### Summary of mean nearest-neighbour distance, density and Young's modulus for crystals of space group Ima2

The table below lists the mean nearest-neighbour distance, density and Young's modulus of 13 crystals of space group Ima2. All values were calculated with PET-OMat-S in UPET.

```
crystal     mean nearest-neighbour distance (Å)  density (g/cm³)  Young's modulus (GPa)
K2NaAlAsP                                2.8325            2.403                  36.90
AlCuSn                                   2.6797            6.390                  64.48
HfMoSi                                   2.6174           10.163                 213.39
Li2AlGaGe2                               2.6040            3.880                 113.70
YZr2Al3Ni3                               2.5830            5.837                 134.78
NbCoMo                                   2.5298            9.248                 202.10
Al3GaSbAs3                               2.5104            4.094                  89.18
FeSiGe                                   2.4607            6.438                 201.65
InBAsP                                   2.2118            4.955                 108.83
MnFeB                                    2.1261            7.626                 313.54
CoNiB                                    2.1186            8.193                 276.50
Al2PN                                    2.0465            2.697                 155.06
NbSiC2                                   1.9621            4.811                 159.89
```

At the upper end of the Young's modulus values is MnFeB, with 313.54 GPa. At the lower end is K2NaAlAsP, with 36.90 GPa. The Young's modulus and the density mostly move in the same direction. A crystal with a higher Young's modulus usually also has a higher density. One exception: Al2PN has a higher Young's modulus than AlCuSn (155.06 GPa against 64.48 GPa), while the density of Al2PN is lower (2.697 g/cm³ against 6.390 g/cm³).